# Calculated formation energy, density and net spin moment per atom of crystals that contain carbon

Values of formation energy, density and net spin moment per atom for 20 crystals that contain carbon are given below. They were calculated with the unnamed code at the PBEsol level.

```
crystal       structure  formation energy (eV/atom)  density (g/cm³)  net moment per atom (μB)
Mn3In2Re3C2       P-4m2                       0.190             12.5                      0.64
In2Co6CN          Fm-3m                      -0.094              9.3                      0.43
In2Co3Ni3C2       P-4m2                      -0.069              9.2                      0.03
Mn6AlAuC2        P4/mmm                      -0.125              8.6                      1.04
TaV2CrC4           C2/m                      -0.378              8.6                      0.14
Ni8CN            P4/mmm                       0.114              8.3                      0.22
FeRuCS           Pmn2_1                       0.192              7.8                      0.16
TiMo3C4           P-6m2                      -0.112              7.7                      0.08
LaDyNi2C4          Amm2                      -0.353              7.7                      0.59
Zr4TaV3C4N4        P3m1                      -0.703              7.7                      0.08
Mn6AlAgC2        P4/mmm                      -0.067              7.3                      1.08
Mg2MnNi4RhC2     I4/mmm                      -0.163              6.9                      0.15
Mn6AlCuC2        P4/mmm                      -0.081              6.9                      1.01
Li2Co3Ni3C2       P-4m2                      -0.025              6.5                      0.12
Cr4C3N            Pm-3m                      -0.065              6.5                      0.63
FeNiC2O6            R-3                      -1.197              4.3                      0.60
MnFeC2O6            R32                      -1.326              3.9                      0.90
Mn2FeAs6C6        P-31m                       1.359              3.9                      0.67
K4MoCO6              C2                      -1.639              3.0                      0.17
Na2VCS            P-6m2                       0.142              2.4                      0.25
```

We find no clear trend of the density with the net spin moment per atom in this set. Consider Mn6AlCuC2 1.01 μB, Mn6AlAgC2 1.08 μB, Mn6AlAuC2 1.04 μB. Only one element differs, moving down a group, but the net spin moment per atom goes up and down. Mn6AlAgC2 and In2Co3Ni3C2 mark the two ends of the net spin moment per atom range. The value is 1.08 μB for Mn6AlAgC2 and 0.03 μB for In2Co3Ni3C2.